Computed gap between filled and empty levels and change in volume per atom for selenium-doped crystals

For 9 selenium-doped crystals, the table gives the gap between filled and empty levels and change in volume per atom as calculated with PBE+D3(BJ) in VASP 6.6.1.

<table>
<tr><th>crystal</th><th>crystal structure</th><th>defect</th><th>gap between filled and empty levels (eV)</th><th>change in volume (%)</th></tr>
<tr><td>AgIO4</td><td>I-42m</td><td>Se-doped, cell of 24 atoms</td><td>0.000</td><td>-3.099</td></tr>
<tr><td>MoTeS</td><td>P-3m1</td><td>Se-doped, cell of 24 atoms</td><td>0.089</td><td>-1.101</td></tr>
<tr><td>TiIN</td><td>Pmmn</td><td>Se-doped, cell of 24 atoms</td><td>0.000</td><td>-1.481</td></tr>
<tr><td>ZrS2</td><td>CdI2 type</td><td>Se-doped, cell of 27 atoms</td><td>0.602</td><td>0.765</td></tr>
<tr><td>Bi2Sb4Te9</td><td>P-1</td><td>Se-doped, cell of 30 atoms</td><td>0.050</td><td>-0.883</td></tr>
<tr><td>CuI</td><td>P3m1</td><td>Se-doped, cell of 36 atoms</td><td>0.000</td><td>-1.235</td></tr>
<tr><td>Te</td><td>P3_121</td><td>Se-doped, cell of 27 atoms</td><td>0.041</td><td>-1.261</td></tr>
<tr><td>WMoS4</td><td>P-6m2</td><td>Se-doped, cell of 24 atoms</td><td>0.794</td><td>0.945</td></tr>
<tr><td>MgCdI2Br2</td><td>Pmm2</td><td>Se-doped, cell of 24 atoms</td><td>0.000</td><td>-1.712</td></tr>
</table>

- Among these crystals, Se-doped WMoS4 has the largest change in volume per atom, at 0.945 %, and Se-doped AgIO4 the smallest change in volume per atom, at -3.099 %.
- The crystals with a larger change in volume per atom mostly also have a larger gap between filled and empty levels.
- One exception is Se-doped Bi2Sb4Te9, whose change in volume per atom (-0.883 %) is larger than that of Se-doped MoTeS (-1.101 %) while its gap between filled and empty levels (0.050 eV) is smaller than that of Se-doped MoTeS (0.089 eV).
- The 3 crystals that contain sulfur have a mean change in volume per atom of 0.203 %, the others one of -1.612 %.